The following table holds the density and volume per atom of 19 crystals of two elements. Each value was obtained from a BEEF-vdW calculation in VASP 6.6.1.

```
crystal	structure	density (g/cm³)	volume per atom (Å³)
PbSe	rock salt	7.7	30.90
GaP	wurtzite	4.0	21.03
NbIr	P4/mmm	14.7	16.13
NbRh	P4/mmm	10.2	15.98
TiCo3	Cu3Au type	7.9	11.79
CaNi2	cubic Laves	5.5	15.81
BeTe	zinc blende	4.9	22.99
ZnS	P6_3mc	3.9	20.52
BN	R3m	2.1	9.87
TaF3	ReO3 type	5.5	17.87
WC	WC type	15.4	10.55
PbS	rock salt	7.2	27.75
CdS	rock salt	5.6	21.31
HfO2	rutile	9.1	12.74
SnS2	CdI2 type	4.0	25.56
HgSe	zinc blende	7.3	31.92
In2Au	antifluorite	9.0	26.37
TaS2	CdI2 type	6.4	21.12
FeI2	CdI2 type	4.9	34.63
```

Sorting the crystals by volume per atom leaves their densities without a recognizable pattern. Density is set by the mean atomic mass and the volume per atom alone. It is their quotient. In units of u and Å³, a factor of 1.6605 yields the density in g/cm³.